# Work function and density of states near the Fermi level across films with (100) faces

Using Quantum ESPRESSO 7.5 and WC, the work function and density of states near the Fermi level were calculated for 10 films with (100) faces, as listed in the table below. The crystal structures were relaxed with r2SCAN before these calculations.

```
crystal        crystal structure    film  work function (eV)  DOS within 0.2 eV of the Fermi level (states/eV per atom)
Ti2Mo3(100)                 C2/m  12.7 Å               3.489                                                        1.2
Zr2TaGe2(100)             P4/mbm  10.4 Å               3.832                                                        0.9
LaCo2B2(100)              I4/mmm   7.1 Å               3.964                                                        0.8
TiCoSiGe(100)             Pmn2_1   7.6 Å               4.529                                                        0.7
TiMoSi2(100)              Pmn2_1   7.9 Å               4.383                                                        0.7
Ni2B(100)                 I4/mcm   9.8 Å               4.479                                                        0.7
GaNiIrBi(100)             Pmn2_1   7.8 Å               4.316                                                        0.5
ZrCuSiAs(100)             P4/nmm   7.3 Å               4.571                                                        0.5
NiSi(100)                   Pmmn   8.8 Å               4.824                                                        0.4
RuB2(100)                   Pmmn   8.6 Å               5.111                                                        0.3
```

Looking at the density of states near the Fermi level, RuB2(100) is at the low end of the table with 0.3 states/eV per atom and Ti2Mo3(100) at the high end with 1.2 states/eV per atom. The work function mostly falls as the density of states near the Fermi level rises. TiCoSiGe(100) does not fit this tendency. Its density of states near the Fermi level is higher than that of GaNiIrBi(100) (0.7 states/eV per atom against 0.5 states/eV per atom), yet its work function is larger (4.529 eV against 4.316 eV). Splitting the table helps here: 3 crystals contain titanium, with a mean density of states near the Fermi level of 0.9 states/eV per atom, against 0.6 states/eV per atom for the others.